For 19 crystals of space group P3m1 we calculated the density and mean nearest-neighbour distance with PET-MAD-S 1.6, using UPET, and the results are collected in the table below. The mean atomic mass is not a result of the calculations but follows directly from the formula.

| crystal | density (g/cm³) | mean atomic mass (u) | mean nearest-neighbour distance (Å) |
|---|---|---|---|
| Li6AlPb5 | 7.0 | 92 | 2.9651 |
| Cd3Te2Se | 5.6 | 112 | 2.7476 |
| Si2SnPb5 | 7.2 | 151 | 2.7220 |
| MgZnTe2 | 4.6 | 86 | 2.6885 |
| AlGa5Sb6 | 5.3 | 92 | 2.6591 |
| Rh3Ru7 | 12.4 | 102 | 2.6382 |
| MgZnTeSe | 4.4 | 74 | 2.5857 |
| Si2Ge3Sn3 | 4.9 | 79 | 2.5373 |
| NiAuPdSn | 11.0 | 120 | 2.5180 |
| Ga2SiTe | 4.8 | 74 | 2.4807 |
| Al6SbAs5 | 3.8 | 55 | 2.4743 |
| ScCuS2 | 3.9 | 43 | 2.3446 |
| BaLiLaHf3O9 | 7.6 | 64 | 2.1268 |
| AlGePbH | 6.4 | 77 | 2.1207 |
| TaC | 11.5 | 96 | 2.0783 |
| HfSiC2 | 7.3 | 58 | 1.9835 |
| AlIn4BN6 | 6.1 | 48 | 1.9377 |
| TiSi7C8 | 3.3 | 21 | 1.8914 |
| Ti3GeO8 | 2.0 | 29 | 1.7716 |

- Li6AlPb5 stands out with the largest mean nearest-neighbour distance, 2.9651 Å, whereas the smallest value, 1.7716 Å, is found for Ti3GeO8.
- As a rule, though not in every case, the crystals with a higher mean atomic mass are also those with a larger mean nearest-neighbour distance.
- A counterexample is TaC, whose mean atomic mass (96 u) is higher than that of MgZnTeSe (74 u) but whose mean nearest-neighbour distance (2.0783 Å) is smaller than the value for MgZnTeSe (2.5857 Å).

These calculations do not establish that all the crystals can be made, and some of them exist only on paper.